## Lattice parameter a, density and band gap of crystals of space group P-4m2 that contain sulfur

The table covers 8 crystals of space group P-4m2 that contain sulfur. Its columns give the lattice parameter a, density and band gap, as calculated with rev-vdW-DF2 in VASP.

| crystal | a (Å) | density (g/cm³) | band gap (eV) |
|---|---|---|---|
| Ca2SO | 4.5849 | 3.05 | 2.345 |
| Mg2TeS | 4.3035 | 3.11 | 1.645 |
| Ge2SO | 4.1363 | 4.43 | 0.150 |
| Cd6SeS5 | 4.1976 | 4.85 | 0.775 |
| Zn2TeS | 4.0961 | 5.00 | 0.838 |
| Cd2TeS | 4.4138 | 5.30 | 0.357 |
| Hg6SeS5 | 4.2456 | 7.40 | 0.000 |
| Pb2SO | 4.7004 | 8.45 | 0.168 |

The band gap and the density tend to move in opposite directions. A larger band gap usually goes with a lower density. The tendency does not hold for Zn2TeS and Ge2SO. The band gap of Zn2TeS is larger: 0.838 eV against 0.150 eV. But its density is higher: 5.00 g/cm³ against 4.43 g/cm³. Of the crystals in the table, Ca2SO has the largest band gap, at 2.345 eV. Hg6SeS5 has the smallest, at 0.000 eV.